# Crystals that contain arsenic compared by density, Poisson's ratio, transverse speed of sound and elastic constant C12

Listed below are 14 crystals that contain arsenic together with their density, Poisson's ratio, transverse speed of sound and elastic constant C12, as calculated in UPET 0.3.1 at the PET-OMAD-S level.

| crystal | density (g/cm³) | Poisson's ratio | transverse speed of sound (km/s) | C12 (GPa) |
|---|---|---|---|---|
| Ga4AsN3 (P-43m) | 5.9 | 0.2822 | 3.37 | 102 |
| TaNb5As6 (P-6m2) | 8.9 | 0.2603 | 3.16 | 90 |
| AlIn6As2P5 (I4mm) | 5.8 | 0.3113 | 2.20 | 70 |
| YAl2InAs4 (P4/mmm) | 5.5 | 0.3117 | 2.47 | 69 |
| B4Sb2AsP (R3m) | 5.4 | 0.2195 | 3.93 | 63 |
| Ga4AsP3 (I-42m) | 4.5 | 0.2561 | 3.10 | 54 |
| LuAsO4 (I4_1/amd) | 6.7 | 0.2976 | 2.88 | 54 |
| GaAl3As4 (P-43m) | 4.1 | 0.2658 | 3.00 | 50 |
| In4AsP3 (P-43m) | 5.0 | 0.2915 | 2.45 | 49 |
| In8SbAs4P3 (R3m) | 5.3 | 0.2960 | 2.21 | 38 |
| Ga5Sb2As2P (R3m) | 5.3 | 0.2618 | 2.50 | 35 |
| CaMg2SbAs (P-3m1) | 3.8 | 0.2210 | 2.85 | 31 |
| Al3As2P (I-4m2) | 3.3 | 0.2792 | 3.37 | 31 |
| NaZnAs (P4/nmm) | 4.5 | 0.2612 | 2.24 | 18 |

The highest elastic constant C12 in the table belongs to Ga4AsN3, at 102 GPa, and the lowest to NaZnAs, at 18 GPa. As a general trend, a crystal with a higher density tends to have a higher elastic constant C12 too. One case running against this is In8SbAs4P3, whose density (5.3 g/cm³) exceeds that of Ga4AsP3 (4.5 g/cm³) while its elastic constant C12 (38 GPa) is lower than that of Ga4AsP3 (54 GPa). The tendency fails too for Ga5Sb2As2P relative to GaAl3As4. The density of Ga5Sb2As2P is higher (5.3 g/cm³ and 4.1 g/cm³ respectively), but its elastic constant C12 is lower (35 GPa and 50 GPa respectively).